**Mean nearest-neighbour distance and maximum zone-centre phonon frequency without LO shift of crystals that contain bismuth**

We consider 19 crystals that contain bismuth. Their mean nearest-neighbour distance and maximum zone-centre phonon frequency without LO shift were calculated with SevenNet at the SevenNet-l3i5 level and are listed below.

```
crystal	structure	mean nearest-neighbour distance (Å)	max. phonon at Γ, no LO shift (cm⁻¹)
NiCu2Ag3Bi2	R3m	2.75	157
CuBiTe2	P3m1	2.73	176
FeBiBr	Pmn2_1	2.53	255
AgBiTeO	P4/nmm	2.66	354
KBiO2	P6_3/mmc	2.44	410
SrCuBiO3	Cmcm	2.22	425
InBiSeO2	I4mm	2.43	484
Lu2BiN	P4/nmm	2.45	487
GaInBi2O6	P-3m1	2.24	514
TiBiO3	cubic perovskite	2.14	537
KRu2BiO6	P4/mmm	2.13	593
SnPbBi2O6	P4/mmm	2.24	610
ScAlGaBiO6	R3	2.00	662
AlSn2BiO6	Fm-3m	2.12	680
La2TiBiO6	P4/mmm	2.20	719
YPb2BiO6	Fm-3m	2.30	730
Ca2TaBiO6	P2_1/c	2.12	746
LuAl2BiO6	P4/mmm	2.02	763
TaPb2BiO6	Amm2	2.07	786
```

The highest maximum zone-centre phonon frequency without LO shift is found for TaPb2BiO6 and the lowest for NiCu2Ag3Bi2. A tendency can be seen in the table: a larger mean nearest-neighbour distance mostly comes with a lower maximum zone-centre phonon frequency without LO shift. An exception is YPb2BiO6. Its mean nearest-neighbour distance of 2.30 Å exceeds the 2.14 Å of TiBiO3, but its maximum zone-centre phonon frequency without LO shift, 730 cm⁻¹, is higher than that of TiBiO3, 537 cm⁻¹. Although the mean nearest-neighbour distance is almost equal for SrCuBiO3 (2.22 Å) and La2TiBiO6 (2.20 Å), the maximum zone-centre phonon frequency without LO shift differs markedly, at 425 cm⁻¹ against 719 cm⁻¹.